### Results for point defects in crystals that contain gallium: outward shift of the neighbours and maximum shift of a host atom

The following table covers 10 point defects in crystals that contain gallium. It shows their calculated outward shift of the neighbours and maximum shift of a host atom, obtained with PBEsol in GPAW.

```
crystal      crystal structure                                                    defect  mean outward shift of neighbours (Å)  max. shift of a host atom (Å)
GaAlP2                   P-4m2                       Ga-on-Al antisite, cell of 32 atoms                                 0.009                           0.01
GaAs               zinc blende                       Ga-on-As antisite, cell of 32 atoms                                -0.012                           0.01
Ga6Te2Se3S                   –  Te-on-Se antisite (site 1 of 2), sheet, cell of 36 atoms                                 0.054                           0.07
MnGa2Co                 I4/mmm                       Ga-on-Mn antisite, cell of 32 atoms                                 0.019                           0.13
AgGaS2                   I-42d                              Ag vacancy, cell of 31 atoms                                -0.153                           0.17
Hf6Ga2Fe                 P-62m                              Ga vacancy, cell of 26 atoms                                -0.030                           0.20
AlGaAg2Se4                 I-4                              Al vacancy, cell of 31 atoms                                -0.247                           0.37
Ga2SbAs                  P-4m2                              Ga vacancy, cell of 31 atoms                                -0.342                           0.49
AlGa5Sb2As4                 Cm                As vacancy (site 2 of 4), cell of 23 atoms                                -0.210                           0.87
Ga2BiSe4                P4/nnc                              Bi vacancy, cell of 27 atoms                                -0.434                           1.49
```

Sorting the rows by maximum shift of a host atom reveals a pattern. Crystals whose maximum shift of a host atom is larger tend to have an outward shift of the neighbours that is smaller, though not in every case. The Ga-on-Mn antisite in MnGa2Co and the Ga-on-As antisite in GaAs go against this tendency. The Ga-on-Mn antisite in MnGa2Co has the larger maximum shift of a host atom of the two (0.13 Å and 0.01 Å), but its outward shift of the neighbours of 0.019 Å is larger than that of the Ga-on-As antisite in GaAs, which is -0.012 Å.